# Crystals of space group P3m1 and their minimum direct gaps

For 11 crystals of space group P3m1, we calculated the minimum direct gaps with vdW-DF2 as implemented in SIESTA 5.4.2. The crystal structures had been relaxed beforehand with a different method, PBEsol. The calculations do not provide the mean atomic mass. It is obtained from the formula of each crystal.

| crystal | minimum direct gap (eV) | mean atomic mass (u) |
|---|---|---|
| SiC | 2.7 | 20.0 |
| CaMgO2 | 3.1 | 24.1 |
| ScAlN2 | 1.8 | 25.0 |
| MgZnO2 | 2.0 | 30.4 |
| Al2GaBP4 | 1.0 | 32.3 |
| ScGaN2 | 1.6 | 35.7 |
| MgSnO2 | 0.7 | 43.8 |
| ScInN2 | 1.8 | 46.9 |
| SiGe | 1.2 | 50.4 |
| Al2GaBAs4 | 0.2 | 54.3 |
| Al3SbAs2 | 0.9 | 58.8 |

Of all crystals listed, CaMgO2 has the largest minimum direct gap (3.1 eV), while Al2GaBAs4 has the smallest minimum direct gap (0.2 eV). In most cases, the crystals with the higher mean atomic mass have the smaller minimum direct gap. The tendency does not hold for ScInN2 and Al2GaBP4. Although ScInN2 has a higher mean atomic mass, 46.9 u compared with 32.3 u, its minimum direct gap of 1.8 eV is larger than the 1.0 eV of Al2GaBP4. The series ScAlN2 1.8 eV, ScGaN2 1.6 eV, ScInN2 1.8 eV replaces one element by the next one down its group. The minimum direct gap does not follow this order in a single direction.